# On the volume per atom, density of states near the Fermi level and Fermi velocity of crystals that contain bismuth

The following table holds calculated volume per atom, density of states near the Fermi level and Fermi velocity for 11 crystals that contain bismuth. The calculations used PBE+D3(BJ) and were run in CP2K.

```
crystal    structure  volume per atom (Å³)  DOS within 0.2 eV of the Fermi level (states/eV per atom)  mean Fermi velocity (×10⁵ m/s)
AgAu2Bi        F-43m                  20.2                                                       0.39                          10.065
Ag2Bi         P6/mmm                  21.9                                                       0.39                           8.926
AgAu2Bi        P-6m2                  22.8                                                       0.42                           8.521
Ag2HgBi        F-43m                  22.1                                                       0.58                           8.061
Cu3Bi          Fm-3m                  15.9                                                       0.35                           7.963
BiTe3            R3m                  32.4                                                       0.65                           7.605
InBi          P4/nmm                  29.9                                                       0.30                           6.581
BiSe3            R3m                  25.3                                                       0.70                           6.169
BiSb     zinc blende                  44.4                                                       0.51                           5.811
BiS3             R3m                  24.1                                                       0.55                           3.960
Zn2BiBr          R3m                  30.9                                                       0.16                           3.860
```

- No crystal here exceeds BiSe3 in density of states near the Fermi level, and none falls below Zn2BiBr.
- Between volume per atom and density of states near the Fermi level, the values in the table reveal no clear connection.
- The series BiS3 0.55 states/eV per atom, BiSe3 0.70 states/eV per atom, BiTe3 0.65 states/eV per atom replaces one element by the next one down its group, yet the density of states near the Fermi level rises at some steps and falls at others.